### Crystals of space group R3: band gaps

Listed: band gaps of 10 crystals of space group R3, computed with r2SCAN in VASP. Structures were relaxed beforehand with PBEsol, not with the method used here. No calculation was needed for the mean atomic mass, which follows directly from the formula.

| crystal | band gap (eV) | mean atomic mass (u) |
|---|---|---|
| LiSn2BiO6 | 2.42 | 54.93 |
| LiTi2InO6 | 3.86 | 31.35 |
| SrSiSb | 0.00 | 79.16 |
| Hf3Nb3SnSb | 0.00 | 131.83 |
| Li2HfMoO6 | 3.49 | 38.43 |
| Si3Pb3N8 | 0.51 | 58.42 |
| Ni4Si3Ge | 0.00 | 48.96 |
| Li4TaV2BiO12 | 1.67 | 35.58 |
| Li2WGeSe6 | 0.00 | 74.42 |
| MnFeSb2O6 | 0.00 | 45.03 |

The 5 crystals that contain lithium have a mean band gap of 2.29 eV, the others a mean of 0.10 eV. A tendency is seen: as the band gap rises, the mean atomic mass mostly falls. Against this trend, the mean atomic mass of Si3Pb3N8 (58.42 u) is higher than that of MnFeSb2O6 (45.03 u), even though the band gap of Si3Pb3N8 (0.51 eV) is larger than that of MnFeSb2O6 (0.00 eV).

Whether each of these crystals can be made is not shown by such calculations, and some are known only on paper.